Below are 10 sheets that contain arsenic with their mean nearest-neighbour distance, energy above the bulk and layer spacing, each calculated with PBE+D3(BJ) using VASP.

```
crystal,form,mean nearest-neighbour distance (Å),energy above the bulk (J/m²),layer spacing (Å)
AgBiAsCl,2 layers,2.7045,1.1,7.41
BiAsTeSe2,2 layers,2.8031,0.4,9.48
MoAsBr,4 layers,2.5715,1.0,6.51
IrAsI,2 layers,2.5602,0.8,5.39
ScCuAsCl,2 layers,2.4641,0.4,7.04
Bi3AsSe6,2 layers,2.7846,0.4,9.47
ZrAsBr,5 layers,2.6883,0.5,6.25
MoAsI,2 layers,2.6316,1.2,6.42
Sb4AsTe4Br,2 layers,2.9122,0.4,10.01
SbAsTe2Se,2 layers,2.8820,0.5,9.65
```

The layer spacing ranges from 5.39 Å for IrAsI to 10.01 Å for Sb4AsTe4Br. A larger layer spacing generally goes along with a larger mean nearest-neighbour distance in this table, although the trend is not strict.

Against the trend, the mean nearest-neighbour distance of ScCuAsCl is smaller than that of ZrAsBr, 2.4641 Å against 2.6883 Å, although its layer spacing is larger, 7.04 Å against 6.25 Å. A mean layer spacing of 9.71 Å holds for the 3 crystals that contain tellurium, against 6.93 Å for the rest.